Summary of substitution energy and change in volume per atom for molybdenum-doped crystals

Below are the substitution energy and change in volume per atom of 9 molybdenum-doped crystals. All values were calculated with MACE-MPA-0 in MACE.

```
crystal    crystal structure                                                               defect  substitution energy (eV)  change in volume (%)
V3Pd                   Pm-3n                                           Mo-doped, cell of 32 atoms                     0.129                 0.660
Fe                       bcc                                           Mo-doped, cell of 32 atoms                     0.162                 0.651
Ir                       fcc                                           Mo-doped, cell of 27 atoms                    -1.174                 0.518
ZrHfTi2N4               C2/m                                           Mo-doped, cell of 32 atoms                     2.626                 0.274
Re                       hcp                                           Mo-doped, cell of 36 atoms                     0.453                 0.161
WSi2                  I4/mmm  Mo-doped, −1.2% biaxial strain in the (001) plane, cell of 27 atoms                    -0.432                 0.033
NbAlFe2              Heusler                                           Mo-doped, cell of 32 atoms                     0.863                -0.456
Ta                       bcc                                           Mo-doped, cell of 32 atoms                    -0.351                -0.547
NbNi3                   Pmmn                                           Mo-doped, cell of 32 atoms                     0.823                -0.587
```

No clear relation between change in volume per atom and substitution energy showed up in this table. The change in volume per atom ranged from -0.587 % for Mo-doped NbNi3 to 0.660 % for Mo-doped V3Pd. Energies were computed for neutral defects, with the pure elements as the reference for exchanged atoms.